**Crystals that contain bismuth and their density and mean nearest-neighbour distance**

For 17 crystals that contain bismuth, the table gives the density and mean nearest-neighbour distance. These values come from calculations with PBE, carried out in GPAW.

```
crystal,density (g/cm³),mean nearest-neighbour distance (Å)
CdSiBi2 (I-42d),6.69,2.78
BaBi2 (P6/mmm),7.68,3.40
GaBi (zinc blende),6.93,2.79
BiSbAs2O10 (P-1),5.15,1.80
Mg10GeBi (C2),3.17,3.09
ScAlBi2O6 (R3),7.61,2.03
Ti4GaBiC2 (P-6m2),6.86,2.34
InBiO2 (P6_3/mmc),7.52,2.32
Pt3Bi2Se2 (I2_13),11.85,2.57
RbBi2 (cubic Laves),7.30,3.63
Al2In2Bi3P (Pmm2),5.99,2.65
ScBiO3 (P6_3/mmc),6.46,2.25
NbPb2BiO6 (Amm2),7.43,2.06
B4BiSbAs2 (P-42m),6.56,2.17
Ca2Bi (I4/mmm),4.77,3.28
YPb2BiO6 (Fm-3m),8.53,2.29
Pt4Bi7Sb (R3),12.55,2.78
```

Knowing the mean nearest-neighbour distance of a crystal in this table tells us little about its density. It should be said that such calculations cannot tell us whether each of these crystals can actually be made. Some are known only on paper.